Maximum atomic spin moment and maximum gap near the Fermi level of point defects in crystals that contain zirconium

The table below lists maximum atomic spin moment and maximum gap near the Fermi level for 6 point defects in crystals that contain zirconium, calculated with optB88-vdW in SIESTA 5.4.2. Structural relaxation had been carried out earlier with r2SCAN, not with the method of these calculations.

| crystal | crystal structure | defect | max. spin moment of an atom (μB) | max. gap near the Fermi level (eV) |
|---|---|---|---|---|
| ZrSiO4 | I4_1/a | In-doped, cell of 60 atoms | 0.08 | 4.08 |
| SrZrO3 | Pnma | In-doped, cell of 40 atoms | 0.09 | 3.72 |
| ZrTiPb2O6 | Pmm2 | 16.7% F | 0.83 | 2.35 |
| ZrMnO3 | R3c | Zr-on-Mn antisite, cell of 40 atoms | 4.40 | 1.12 |
| Ba4Zr2HfTiO12 | I4mm | 8.33% N | 0.75 | 1.66 |
| ZrMnF6 | Fm-3m | H interstitial, cell of 33 atoms | 4.63 | 2.24 |

The largest maximum gap near the Fermi level in the table is that of In-doped ZrSiO4, at 4.08 eV, and the smallest is that of the Zr-on-Mn antisite in ZrMnO3, at 1.12 eV. A larger maximum atomic spin moment mostly goes together with a smaller maximum gap near the Fermi level in this table. Against the tendency, ZrTiPb2O6 with 16.7% F shows a larger maximum atomic spin moment than Ba4Zr2HfTiO12 with 8.33% N (0.83 μB against 0.75 μB) together with a larger maximum gap near the Fermi level (2.35 eV against 1.66 eV).